## The density, formation energy and mean nearest-neighbour distance of crystals that contain lead

Calculations with WC in GPAW gave the density, formation energy and mean nearest-neighbour distance of 10 crystals that contain lead. The table below shows the results. The mean atomic mass comes from the formula alone, not from the calculations.

| crystal | structure | density (g/cm³) | formation energy (eV/atom) | mean nearest-neighbour distance (Å) | mean atomic mass (u) |
|---|---|---|---|---|---|
| Si5PbC6 | P31m | 5.09 | 0.071 | 1.9140 | 35.0 |
| SiPb2O4 | I4/mmm | 9.43 | -1.688 | 2.0374 | 72.4 |
| SrGe2PbO6 | Fm-3m | 7.92 | -1.856 | 2.0741 | 53.6 |
| Ba3PbO4 | Amm2 | 6.99 | -2.225 | 2.5156 | 85.4 |
| CdPbSe2 | P-4m2 | 5.99 | -0.373 | 2.7209 | 119.4 |
| HgPbSe | P4/nmm | 9.84 | -0.330 | 2.9272 | 162.3 |
| CdPbTe2 | Pmn2_1 | 7.72 | -0.280 | 3.0147 | 143.7 |
| Pb3Te2Se | I4/mmm | 8.36 | -0.404 | 3.1035 | 159.3 |
| PbTe | P6_3/mmc | 6.73 | -0.222 | 3.1316 | 167.4 |
| PbTe | Cmcm | 8.23 | -0.324 | 3.2330 | 167.4 |

Most crystals with a higher mean atomic mass also show a larger mean nearest-neighbour distance. Compare SiPb2O4 and SrGe2PbO6. The mean atomic mass is 72.4 u for SiPb2O4 and 53.6 u for SrGe2PbO6. The mean nearest-neighbour distance is 2.0374 Å for SiPb2O4 and 2.0741 Å for SrGe2PbO6. So SiPb2O4 has the higher mean atomic mass but the smaller mean nearest-neighbour distance. PbTe (Cmcm) has the largest mean nearest-neighbour distance in the table (3.2330 Å). The smallest belongs to Si5PbC6 (1.9140 Å).